## Computed maximum shift of a host atom and outward shift of the neighbours across point defects in crystals that contain gallium

The maximum shift of a host atom and outward shift of the neighbours of 15 point defects in crystals that contain gallium were computed in MACE at the MACE-MPA-0+D3(BJ) level and are listed here.

| crystal | crystal structure | defect | max. shift of a host atom (Å) | mean outward shift of neighbours (Å) |
|---|---|---|---|---|
| AlGa3O6 | R3 | Al-on-Ga antisite (site 3 of 3), cell of 40 atoms | 0.068 | -0.056 |
| MnGa2O4 | spinel | Mn vacancy, cell of 27 atoms | 0.118 | 0.074 |
| GaIn5N6 | Pmm2 | N vacancy (site 3 of 4), cell of 23 atoms | 0.192 | -0.098 |
| Ga2In2AsP3 | Cmm2 | As-on-In antisite, cell of 32 atoms | 0.138 | -0.067 |
| GaInO3 | R-3 | Ga-on-In antisite, cell of 40 atoms | 0.162 | -0.117 |
| Al2GaInO6 | R3 | Ga-on-In antisite, cell of 40 atoms | 0.158 | -0.113 |
| Mg2Al3GaO8 | Cm | Ga-on-Al antisite (site 2 of 3), cell of 28 atoms | 0.076 | 0.057 |
| ZnGa4CdO8 | F-43m | O vacancy (next to 1 Cd and 3 Ga), cell of 27 atoms | 0.611 | -0.107 |
| Ga2BAs3 | Imm2 | As vacancy (next to 1 B), cell of 29 atoms | 0.590 | 0.531 |
| AlGaIn2O6 | R3 | In vacancy (site 1 of 2), cell of 39 atoms | 0.292 | 0.070 |
| Ga3In2As5 | R3m | In-on-As antisite (site 1 of 5), cell of 30 atoms | 0.167 | 0.113 |
| Ga2O3 | C2/m | Ga vacancy (4-fold site), cell of 29 atoms | 0.172 | -0.009 |
| GaInS2 | R3m | Ga vacancy, cell of 27 atoms | 1.304 | -0.554 |
| GaP | zinc blende | Ga vacancy, cell of 31 atoms | 0.199 | -0.199 |
| Al3Ga2InN6 | Pm | Al vacancy (site 2 of 3), cell of 23 atoms | 0.225 | 0.173 |

The maximum shift of a host atom and the outward shift of the neighbours vary here without an evident connection. At 0.531 Å, the outward shift of the neighbours of the As vacancy in Ga2BAs3 is the largest in the set, and at -0.554 Å, that of the Ga vacancy in GaInS2 is the smallest. Of the crystals listed, 3 contain arsenic. Their mean outward shift of the neighbours is 0.192 Å, while that of the others is -0.073 Å.